We calculated the degree of spin polarisation near the Fermi level and lattice parameter a of 7 crystals of space group I-4m2. The calculations used PBE and were run in VASP 6.6.1. The mean atomic mass comes from the formula, not from the calculations.

| crystal | degree of spin polarisation (%) | mean atomic mass (u) | a (Å) |
|---|---|---|---|
| FeCoB2 | 47 | 34.10 | 2.940 |
| FeCoNi2 | 69 | 58.04 | 3.571 |
| FeCoPd2 | 72 | 81.90 | 3.796 |
| SmGa3Cu | 81 | 84.61 | 4.227 |
| SmGa3Ag | 81 | 93.48 | 4.338 |
| SmGa3Au | 81 | 111.30 | 4.365 |
| CaFeCoBi2 | 56 | 114.56 | 3.728 |

The 3 crystals that contain samarium have a mean degree of spin polarisation near the Fermi level of 81 %. The others have a mean of 61 %. Crystals with a larger lattice parameter a mostly have a higher degree of spin polarisation near the Fermi level as well. An exception to the trend: CaFeCoBi2 has a larger lattice parameter a than FeCoNi2 (3.728 Å against 3.571 Å), but a lower degree of spin polarisation near the Fermi level (56 % against 69 %).